Using CP2K with rev-vdW-DF2, density of states near the Fermi level and defect formation energy were computed for 12 point defects in crystals that contain sulfur, and these values make up the table below.

```
crystal	crystal structure	defect	DOS within 0.4 eV of the Fermi level (states/eV per atom)	defect formation energy (eV)
ZrSeS	P6_3mc	Se-on-Zr antisite, cell of 24 atoms	0.24	4.724
TiPtSe2S2	P-3m1	S-on-Pt antisite, cell of 24 atoms	0.37	1.283
TaWSe2S2	P-6m2	S-on-W antisite, cell of 24 atoms	0.47	4.820
ReMoSn2S8	Pmm2	Sn-on-S antisite (next to 1 Mo and 2 Sn), cell of 24 atoms	0.34	0.049
HfWSe2S2	P3m1	Se vacancy (next to 3 Hf), cell of 23 atoms	0.24	2.153
Sn2TeSe2S	Pm	S vacancy, cell of 23 atoms	0.36	1.069
NbWS4	Pmma	W-on-Nb antisite, cell of 24 atoms	0.41	0.651
Ta2ReWS8	Pmm2	Ta vacancy (site 2 of 2), cell of 23 atoms	0.54	7.222
TaWS4	P-6m2	S vacancy (next to 3 Ta), cell of 23 atoms	0.24	3.242
TaS2	P6_3/mmc	H interstitial, cell of 25 atoms	0.51	-0.494
Ta2PdS6	C2/m	Pd-on-S antisite (site 2 of 3), cell of 27 atoms	0.16	2.195
TaMoS4	P-6m2	Cu interstitial, cell of 25 atoms	0.29	0.334
```

At the top of the range stands the Ta vacancy in Ta2ReWS8, with a density of states near the Fermi level of 0.54 states/eV per atom. At the bottom stands the Pd-on-S antisite in Ta2PdS6, with 0.16 states/eV per atom. Plotted against each other, defect formation energy and density of states near the Fermi level would show no clear trend in this table. The defects are neutral, and their energies are for atoms exchanged with the pure elements.